The table covers 8 crystals of two elements. For each one it lists the formation energy and volume per atom, as calculated in the unnamed code with rVV10.

| crystal | structure | formation energy (eV/atom) | volume per atom (Å³) |
|---|---|---|---|
| SnSe2 | I4/mcm | -0.2522 | 27.01 |
| Ti3Te4 | R-3m | -0.3784 | 26.53 |
| Te2C | R-3c | 1.0880 | 33.37 |
| TaS2 | R3m | -1.1524 | 20.00 |
| GeTe | Pnma | -0.1052 | 29.13 |
| CO2 | R-3c | -1.4379 | 13.96 |
| SnSe2 | CdI2 type | -0.3023 | 27.02 |
| WS2 | R3m | -0.8997 | 18.57 |

If we sort the table by formation energy, Te2C comes out on top with 1.0880 eV/atom and CO2 at the bottom with -1.4379 eV/atom. A higher formation energy usually goes with a larger volume per atom in this table. This is a tendency, and it has exceptions. A counterexample is SnSe2 (I4/mcm), which has a higher formation energy than SnSe2 (CdI2 type) (-0.2522 eV/atom against -0.3023 eV/atom) and still a volume per atom that is smaller (27.01 Å³ against 27.02 Å³). The mean formation energy is 0.2015 eV/atom for the 3 crystals that contain tellurium and -0.8089 eV/atom for all the others.